# Values of Poisson's ratio, minimum optical phonon frequency, mean nearest-neighbour distance and transverse speed of sound in crystals of space group Cmmm

The table covers 11 crystals of space group Cmmm. Their Poisson's ratio, minimum optical phonon frequency, mean nearest-neighbour distance and transverse speed of sound were obtained from calculations with rigid-ion Morse in LAMMPS.

```
crystal      Poisson's ratio  min. optical phonon at Γ (cm⁻¹)  mean nearest-neighbour distance (Å)  transverse speed of sound (km/s)
Ba4SrZr5O15            0.260                               67                                 2.26                               4.1
Ba2SrZr3O9             0.261                               72                                 2.26                               4.2
Ba3ZrSn2O9             0.253                               95                                 2.23                               3.7
Ba3Ti2SnO9             0.264                               94                                 2.16                               3.7
Ba2CaTi3O9             0.274                               82                                 2.13                               4.1
Sr3ZrTi2O9             0.262                               96                                 2.12                               4.4
BaCa2Ti3O9             0.268                               77                                 2.09                               4.5
TiGeO4                 0.257                              224                                 1.91                               5.3
SiGe2SnO8              0.263                              120                                 1.88                               5.0
SiGeSn2O8              0.281                               54                                 1.87                               4.6
SnSiO4                 0.302                             -218                                 1.84                               4.5
```

Crystals with a higher transverse speed of sound tend to have a smaller mean nearest-neighbour distance. The trend does not hold for TiGeO4 compared with SnSiO4. With a transverse speed of sound of 5.3 km/s against 4.5 km/s, TiGeO4 still has the larger mean nearest-neighbour distance, 1.91 Å against 1.84 Å. Of the entries, 3 contain germanium. Their mean transverse speed of sound is 5.0 km/s, compared with 4.2 km/s for the remainder. Phonon table: negative frequencies are imaginary and show that the structure is not stable in this form.